This table covers 9 crystals of space group Imm2. It gives their minimum direct gaps, calculated with RPBE. The program was VASP 6.6.1. Structures: relaxed first with PBE, a separate method. Mean atomic mass comes from the chemical formula alone, not from the calculations.

```
crystal    mean atomic mass (u)  minimum direct gap (eV)
ScPb2SbO6                    68                      3.0
ScPb2AsO6                    63                      2.6
ScPb2BiO6                    76                      1.6
AlIn2AsP2                    66                      1.0
Al2Ga3As5                    64                      0.8
AlGa2As3                     65                      0.7
AlIn2As2P                    73                      0.5
AlGaInAs3                    73                      0.4
Si2Ge3Sn                     65                      0.3
```

No consistent relation between the minimum direct gap and the mean atomic mass appears in this set. ScPb2SbO6 has the largest minimum direct gap in the table, 3.0 eV. Si2Ge3Sn has the smallest minimum direct gap, 0.3 eV. Split the table. The 3 crystals that contain lead average 2.4 eV in minimum direct gap. The others average 0.6 eV.